### Computed maximum gap near the Fermi level, maximum atomic spin moment and distance to the site's neighbours for point defects in crystals that contain silicon

I calculated the maximum gap near the Fermi level, maximum atomic spin moment and distance to the site's neighbours of 8 point defects in crystals that contain silicon with r2SCAN in VASP, and the table below lists the results.

| crystal | crystal structure | defect | max. gap near the Fermi level (eV) | max. spin moment of an atom (μB) | mean distance to neighbours (Å) |
|---|---|---|---|---|---|
| Mg2SiSnO6 | R3 | In-doped, cell of 40 atoms | 3.909 | 0.07 | 2.1328 |
| Cs2SiF6 | Fm-3m | Sb-doped, cell of 36 atoms | 3.865 | 0.32 | 2.0344 |
| Al2SiO5 | P-1 | Pb-doped, cell of 32 atoms | 3.330 | 0.30 | 2.2422 |
| SiO2 | P1 | F-doped, cell of 24 atoms | 2.783 | 0.30 | 2.0661 |
| SiGeO4 | Cmmm | Ta-doped, cell of 24 atoms | 2.764 | 0.72 | 1.9935 |
| Si2N2O | Cmc2_1 | Sb-doped, cell of 30 atoms | 2.254 | 0.23 | 2.0326 |
| Zr3Si3N8 | R3 | C-doped, cell of 28 atoms | 1.682 | 0.20 | 2.0932 |
| SiGe5N8 | Pm | C-doped, cell of 28 atoms | 1.346 | 0.41 | 1.8768 |

The distance to the site's neighbours runs from 1.8768 Å for C-doped SiGe5N8 up to 2.2422 Å for Pb-doped Al2SiO5. I see a tendency for the maximum atomic spin moment to be smaller where the distance to the site's neighbours is larger. One exception is Pb-doped Al2SiO5: its distance to the site's neighbours is larger than that of C-doped Zr3Si3N8 (2.2422 Å against 2.0932 Å), yet its maximum atomic spin moment is larger (0.30 μB against 0.20 μB). The 3 crystals that contain nitrogen have a mean distance to the site's neighbours of 2.0009 Å, the others one of 2.0938 Å.